**Computed density of states near the Fermi level and work function for a set of films with (10-10) faces**

This table collects the density of states near the Fermi level and work function of 7 films with (10-10) faces. The values come from r2SCAN+SOC calculations carried out in the unnamed plane-wave code. Prior to the calculations, each structure was relaxed using PBE.

| crystal | crystal structure | film | DOS within 0.2 eV of the Fermi level (states/eV per atom) | work function (eV) |
|---|---|---|---|---|
| Nb2InN3(10-10) | – | 8 Å, In at the surface | 0.30 | 4.1 |
| TaNb2N3(10-10) | – | 8 Å, Ta at the surface | 0.46 | 4.1 |
| LaInPt(10-10) | P-62m | 6.7 Å | 0.78 | 2.7 |
| HfNb2N3(10-10) | – | 8 Å, Hf at the surface | 0.35 | 4.0 |
| PtBi2(10-10) | P31m | 17.3 Å | 0.49 | 4.2 |
| TiTaN2(10-10) | P-3m1 | 10.2 Å | 0.46 | 4.1 |
| NbN(10-10) | – | 8 Å, Nb at the surface | 0.41 | 3.7 |

The data give no clear trend of density of states near the Fermi level with work function.